# Calculated gap between filled and empty levels, outward shift of the neighbours and maximum shift of a host atom for point defects in crystals that contain gallium

Here are 8 point defects in crystals that contain gallium. For each one the table gives the gap between filled and empty levels, outward shift of the neighbours and maximum shift of a host atom. These are calculated values, from PBEsol runs in VASP.

```
crystal       crystal structure                                                      defect  gap between filled and empty levels (eV)  mean outward shift of neighbours (Å)  max. shift of a host atom (Å)
GaAlSb2                     R3m        Sb vacancy (next to 1 Al and 3 Ga), cell of 27 atoms                                     0.000                                 −0.32                           0.82
Ga5Sb2As2P                  R3m           As-on-Sb antisite (site 1 of 2), cell of 30 atoms                                     0.000                                 −0.14                           0.15
Ga2In2AsP3                  R3m  In-on-Ga antisite (next to 1 As and 3 P), cell of 32 atoms                                     0.218                                  0.12                           0.16
Ga2PN                      P3m1             N-on-P antisite (site 2 of 3), cell of 36 atoms                                     0.000                                 −0.29                           0.38
Sc2GaIn2N5                  R3m           Ga-on-In antisite (site 1 of 2), cell of 30 atoms                                     1.609                                 −0.10                           0.36
Al2GaInN4                    Cm                          N-on-Ga antisite, cell of 32 atoms                                     0.611                                  0.07                           0.30
Al2Ga3Sb3As2               Imm2                                As vacancy, cell of 29 atoms                                     0.000                                 −0.26                           0.93
AlGa3O6                      R3           Al-on-Ga antisite (site 3 of 3), cell of 40 atoms                                     3.353                                 −0.05                           0.06
```

Crystals with a larger gap between filled and empty levels tend to have a larger outward shift of the neighbours as well. The rule is not strict. The Ga-on-In antisite in Sc2GaIn2N5 is an exception. Its gap between filled and empty levels is larger than that of the In-on-Ga antisite in Ga2In2AsP3 (1.609 eV against 0.218 eV). Yet its outward shift of the neighbours is smaller: −0.10 Å against 0.12 Å. Split the table in two. The 3 crystals that contain antimony have a mean gap between filled and empty levels of 0.000 eV. The others have a mean of 1.158 eV.